10 crystals of space group I-4m2 are listed below with their minimum optical phonon frequency, maximum zone-centre phonon frequency without LO shift and volume per atom. All values were calculated with PET-OMat-S in UPET.

| crystal | min. optical phonon at Γ (cm⁻¹) | max. phonon at Γ, no LO shift (cm⁻¹) | volume per atom (Å³) |
|---|---|---|---|
| Bi2AsSeCl | −81.25 | 205.73 | 28.464 |
| ZnCd2Te2Se | 39.34 | 178.20 | 31.857 |
| CoPdB2 | 102.52 | 711.05 | 9.223 |
| NbAl2Ni | 140.40 | 364.77 | 14.819 |
| NbGaCu4O8 | 89.13 | 792.05 | 12.129 |
| SiGe4 | 64.17 | 385.59 | 23.102 |
| Al3AsP2 | 103.13 | 431.85 | 21.720 |
| AlIn2SbAs2 | 42.23 | 317.05 | 29.496 |
| AlGa2P3 | 96.33 | 436.70 | 20.872 |
| Al2InAsN2 | 122.69 | 529.29 | 15.985 |

For NbGaCu4O8 the maximum zone-centre phonon frequency without LO shift is 792.05 cm⁻¹, the highest maximum zone-centre phonon frequency without LO shift listed. For ZnCd2Te2Se it is 178.20 cm⁻¹, the lowest maximum zone-centre phonon frequency without LO shift listed. In most cases, the maximum zone-centre phonon frequency without LO shift is lower where the volume per atom is larger. Al3AsP2 has a larger volume per atom than NbAl2Ni (21.720 Å³ against 14.819 Å³). Its maximum zone-centre phonon frequency without LO shift is nevertheless higher: 431.85 cm⁻¹ against 364.77 cm⁻¹.

In the phonon table, a negative frequency stands for an imaginary one. Its presence means the structure is not stable in this form.